Listed below are 6 crystals that contain sulfur. Their elastic constant C13, volume per atom and Young's modulus were calculated in UPET with PET-MAD-S 1.6.

```
crystal          C13 (GPa)  volume per atom (Å³)  Young's modulus (GPa)
BeHgS2 (P4/mmm)      62.31                17.532                  96.81
MgPbS2 (R-3m)        41.88                22.074                  93.49
KTiS2 (P-3m1)        27.75                20.547                  91.96
WMoS6 (P4/mmm)       49.68                25.352                  91.55
Cd3SeS2 (I-4m2)      51.30                26.464                  40.43
Ag3SI (R3)           33.71                23.950                  27.57
```

Volume per atom tends to fall as Young's modulus rises in this table. An exception is MgPbS2: its Young's modulus is higher than that of KTiS2 (93.49 GPa against 91.96 GPa), yet its volume per atom is larger (22.074 Å³ against 20.547 Å³).